**Density, band gap, mean nearest-neighbour distance and Young's modulus in crystals that contain lithium**

This table covers 12 crystals that contain lithium. It gives their density, band gap, mean nearest-neighbour distance and Young's modulus, calculated with PBEsol. The program was SIESTA. Band gaps calculated with PBEsol are usually smaller than measured ones.

```
crystal     structure  density (g/cm³)  band gap (eV)  mean nearest-neighbour distance (Å)  Young's modulus (GPa)
Li3Mg           Fm-3m            0.937          0.000                               2.9613                  18.96
Na4LiBr5       I4/mmm            3.302          4.217                               2.8624                  32.80
Li3In           Fm-3m            3.137          0.000                               2.8568                  43.28
Li8Te3S         Pm-3m            3.119          2.503                               2.6391                  50.20
Li3Sb        P6_3/mmc            3.034          0.403                               2.6950                  56.77
Li2Mg2BiAs      P-4m2            4.207          0.591                               2.7684                  69.58
Li4NiHg2Sn        R3m            7.944          0.000                               2.6374                  72.31
LiLuF4           P2/c            6.277          6.933                               1.9798                  76.63
NaLi3H4         Pm-3m            1.030          3.271                               2.1285                  79.86
LiAgB2S4          I-4            3.582          1.933                               2.0764                  91.82
LiNbO3            R-3            4.445          3.845                               1.9414                 113.09
LiTaO3         P4/mbm            6.977          2.290                               2.0463                 273.59
```

In most cases a larger mean nearest-neighbour distance goes with a lower Young's modulus. This is a tendency, not a law. Compare Li2Mg2BiAs and Li8Te3S. The mean nearest-neighbour distance of Li2Mg2BiAs is larger: 2.7684 Å against 2.6391 Å. But its Young's modulus is higher: 69.58 GPa against 50.20 GPa. The Young's modulus ranges from 18.96 GPa for Li3Mg to 273.59 GPa for LiTaO3. Same mean nearest-neighbour distance, nearly: 2.0764 Å for LiAgB2S4, 2.0463 Å for LiTaO3. The Young's modulus, however, is 91.82 GPa and 273.59 GPa.